The table below lists the minimum direct gaps of 14 crystals of three elements, calculated with HSE06 in VASP 6.6.1. The structures themselves were relaxed with r2SCAN, not with the method used for the values. Unlike the other columns, the mean atomic mass comes from the chemical formula, not from the calculations.

```
crystal   structure  minimum direct gap (eV)  mean atomic mass (u)
TiMnO3          R-3                      3.5                 30.16
HfSn3S8       I-42m                      0.4                 65.92
SiCN2        Pmn2_1                      3.7                 17.03
ScIn5N6       P-4m2                      1.1                 58.59
GaAlP2       Pmn2_1                      2.3                 39.66
ZnCd3Te4       P3m1                      1.6                114.13
In6AsN5        P31m                      0.4                 69.49
MgZnO2         P3m1                      3.5                 30.42
Al3GaO6         R-3                      6.9                 24.67
ZnBeS2        I-42d                      4.2                 34.63
ZnCdO2          R3m                      1.4                 52.45
In5AsP4        Imm2                      1.2                 77.29
ZnCdSe2        P3m1                      1.7                 83.93
Al5B2N7         R3m                      5.2                 18.18
```

Mean minimum direct gap: 4.8 eV for the 3 crystals that contain aluminium, 2.1 eV for all others. As a rule, the larger the minimum direct gap, the lower the mean atomic mass, though not without exceptions. HfSn3S8 and ZnCd3Te4 break the rule: ZnCd3Te4 has a larger minimum direct gap (1.6 eV against 0.4 eV) and still a higher mean atomic mass (114.13 u against 65.92 u). ZnCdSe2 is another exception: its minimum direct gap is larger than that of ScIn5N6 (1.7 eV against 1.1 eV), yet its mean atomic mass is higher (83.93 u against 58.59 u).